Calculations with PBEsol in VASP gave the volume per atom and density of 16 crystals of space group P-6m2. The table shows the results. The column for mean atomic mass does not come from the calculations. It is taken from the formula.

```
crystal    mean atomic mass (u)  volume per atom (Å³)  density (g/cm³)
InSe                      96.90                 29.36             5.48
SrMg3                     40.13                 28.76             2.32
Ca3Ge2                    53.10                 28.52             3.09
Sr2ZnAs2                  78.09                 26.92             4.82
K3NaS2                    34.07                 26.04             2.17
Cs2TlF3                   87.87                 25.95             5.62
Tl2SbP3                  103.91                 25.14             6.86
Ta3In2Se6                113.30                 23.52             8.00
SiGe                      50.36                 21.25             3.94
Ga2SbP3                   59.02                 17.95             5.46
Ti3Se                     55.64                 16.91             5.46
Ti3Al                     42.65                 16.57             4.27
LiInPt                   105.61                 15.75            11.13
TiSi                      37.98                 14.65             4.30
LaGaNi4                   73.90                 14.42             8.51
C                         12.01                  5.62             3.55
```

- There is a trend between the mean atomic mass and the density. Crystals with a higher mean atomic mass mostly show a higher density.
- Ca3Ge2 and TiSi break the pattern. The mean atomic mass is 53.10 u for Ca3Ge2 and 37.98 u for TiSi. The density is 3.09 g/cm³ for Ca3Ge2 and 4.30 g/cm³ for TiSi, so that of Ca3Ge2 is lower.
- More room per atom explains why Ca3Ge2 is less dense than TiSi. The volume per atom is 28.52 Å³ for Ca3Ge2 and 14.65 Å³ for TiSi. This outweighs the heavier atoms of Ca3Ge2.